FLEUR MaX-R8.1 calculations at the LDA level were carried out for 10 crystals of two elements, and the resulting net spin moment per atom, Fermi velocity and degree of spin polarisation near the Fermi level are tabulated below. The crystal structures were relaxed beforehand with PBEsol. The mean atomic mass is not a result of the calculations but follows directly from the formula.

```
crystal	structure	net moment per atom (μB)	mean Fermi velocity (×10⁵ m/s)	degree of spin polarisation (%)	mean atomic mass (u)
TbH2	fluorite	1.96	0.47	93.9	53.65
TmMg3	Cu3Au type	0.31	1.25	77.8	60.46
CoPt	CsCl type	1.05	2.20	69.2	127.01
FeCo3	Pmmm	1.72	2.48	23.6	58.16
MnPd3	Cu3Au type	1.07	2.83	13.6	93.55
Fe2Co	Fmmm	2.14	3.00	23.2	56.87
NiPt2	CdI2 type	0.39	3.22	37.3	149.62
CoPt2	I4/mmm	0.83	4.20	36.2	149.70
MnGa	P4/mmm	1.16	4.79	26.9	62.33
MnS	rock salt	1.95	5.34	27.8	43.50
```

Where the net spin moment per atom is larger, the mean atomic mass is, as a rule, lower. An exception is formed by CoPt and TmMg3: the net spin moment per atom of CoPt (1.05 μB) is larger than that of TmMg3 (0.31 μB), yet its mean atomic mass (127.01 u) is higher than that of TmMg3 (60.46 u).